Each of the 12 crystals of two elements in the table has been treated with PET-OMat-S in UPET, and the shear modulus, elastic constant C11 and Poisson's ratio given there are the results of these calculations.

```
crystal    structure  shear modulus (GPa)  C11 (GPa)  Poisson's ratio
Al3Mo5        I4/mcm                92.42      336.9             0.29
KF         rock salt                16.96       60.0             0.26
WGe2          I4/mmm               123.76      292.1             0.20
InN         wurtzite                55.64      198.5             0.30
La2Mg17         R-3m                24.37       72.8             0.23
TlPb            R-3m                14.04       51.6             0.31
BaO        rock salt                37.26      120.2             0.27
Zr7V           P-6m2                21.61      114.9             0.39
La3Sn     Cu3Au type                21.30       61.5             0.29
Al3Rh       P6_3/mmc                51.51      218.7             0.33
CaNi2    cubic Laves                42.58      138.0             0.30
AlRu       CsCl type                95.85      282.3             0.29
```

At the upper end of the Poisson's ratio values stands Zr7V with 0.39. The lower end is held by WGe2, with 0.20. No clear relation between Poisson's ratio and shear modulus emerges from this table.